Longitudinal speed of sound, elastic constant C13 and elastic constant C12 of crystals of space group P-4m2 that contain nitrogen

The longitudinal speed of sound, elastic constant C13 and elastic constant C12 of 13 crystals of space group P-4m2 that contain nitrogen follow. They were calculated with UPET 0.3.1, using PET-MAD-S 1.6.

\begin{tabular}{lrrr}
\hline
crystal & longitudinal speed of sound (km/s) & C13 (GPa) & C12 (GPa) \\
\hline
NaCuSnN2 & 4.5 & 35 & 83 \\
In4Sb3N & 3.7 & 45 & 36 \\
In2SbN & 3.9 & 60 & 64 \\
Co2NCl & 5.4 & 91 & 34 \\
Cu2NF & 4.7 & 95 & 89 \\
Al2PN & 9.0 & 112 & 63 \\
YGaN2 & 6.1 & 123 & 71 \\
GaInN2 & 6.3 & 131 & 58 \\
YAlN2 & 6.9 & 135 & 80 \\
InAlN2 & 7.3 & 139 & 54 \\
B2PN & 12.3 & 141 & 64 \\
TiAlN2 & 9.3 & 150 & 90 \\
InBN2 & 7.4 & 165 & 72 \\
\hline
\end{tabular}

B2PN has the highest longitudinal speed of sound in the table, 12.3 km/s. In4Sb3N has the lowest longitudinal speed of sound, 3.7 km/s. As a rule, the elastic constant C13 is higher where the longitudinal speed of sound is higher. The rule is not strict. Compare Al2PN and YAlN2. The longitudinal speed of sound of Al2PN is higher: 9.0 km/s against 6.9 km/s. But its elastic constant C13 is lower: 112 GPa against 135 GPa. The tendency also fails for B2PN compared with InBN2. B2PN has the higher longitudinal speed of sound (12.3 km/s against 7.4 km/s). Its elastic constant C13 is nevertheless lower (141 GPa against 165 GPa).